Calculated change in volume per atom and density of states near the Fermi level of point defects in crystals that contain selenium

This section reports change in volume per atom and density of states near the Fermi level of 9 point defects in crystals that contain selenium, computed with PBE+D3(BJ) in VASP 6.6.1.

| crystal | crystal structure | defect | change in volume (%) | DOS within 0.4 eV of the Fermi level (states/eV per atom) |
|---|---|---|---|---|
| TaNbSe2S2 | P-6m2 | Sb-doped, cell of 24 atoms | 3.329 | 0.53 |
| NbWSe3S | P3m1 | P-doped, cell of 24 atoms | −0.480 | 0.48 |
| TiMoSe2S2 | P3m1 | Bi-doped, cell of 36 atoms | 1.282 | 0.40 |
| TaMoSe3S | P3m1 | 8.33% As, +1% biaxial strain in the (0001) plane | −0.594 | 0.39 |
| HfTi4Se7S3 | P3m1 | 16.7% P | −0.553 | 0.33 |
| Pt4Te3Se5 | P3m1 | 6.67% Bi | 1.488 | 0.32 |
| TiSe2 | CdI2 type | 5.56% P | −1.208 | 0.31 |
| HfMoSe4 | P-3m1 | 4.17% Sb | −0.499 | 0.30 |
| TiSnSe2S2 | P3m1 | In-doped, cell of 24 atoms | −2.153 | 0.28 |

In this table the density of states near the Fermi level is highest for Sb-doped TaNbSe2S2 and lowest for In-doped TiSnSe2S2, with values of 0.53 states/eV per atom and 0.28 states/eV per atom. There is a tendency for the change in volume per atom to be larger in crystals whose density of states near the Fermi level is higher, with some exceptions. A counterexample is P-doped NbWSe3S against Pt4Te3Se5 with 6.67% Bi: its density of states near the Fermi level is higher (0.48 states/eV per atom against 0.32 states/eV per atom), but its change in volume per atom of −0.480 % is smaller than the 1.488 % of Pt4Te3Se5 with 6.67% Bi. The 6 crystals that contain sulfur have a mean density of states near the Fermi level of 0.40 states/eV per atom. For the others the mean is 0.31 states/eV per atom.